Table of volume per atom, minimum optical phonon frequency, band gap and maximum zone-centre phonon frequency without LO shift for crystals of space group Pnma

The table lists volume per atom, minimum optical phonon frequency, band gap and maximum zone-centre phonon frequency without LO shift for 8 crystals of space group Pnma, calculated with PBE in VASP.

```
crystal,volume per atom (Å³),min. optical phonon at Γ (cm⁻¹),band gap (eV),"max. phonon at Γ, no LO shift (cm⁻¹)"
BaI2,43.97,17.19,3.524,98
SrF2,15.39,52.27,6.967,355
Mg3PN,14.69,60.02,1.610,571
SrCaSi,30.44,70.32,0.432,232
ZrPtSi,16.55,74.06,0.000,368
HfPdSi,16.26,91.23,0.000,349
LiMgP,15.88,114.59,0.560,443
NiSi,12.22,150.69,0.000,396
```

A larger band gap mostly goes with a lower minimum optical phonon frequency. An exception: LiMgP has the larger band gap (0.560 eV against 0.000 eV for ZrPtSi) but a higher minimum optical phonon frequency (114.59 cm⁻¹ against 74.06 cm⁻¹).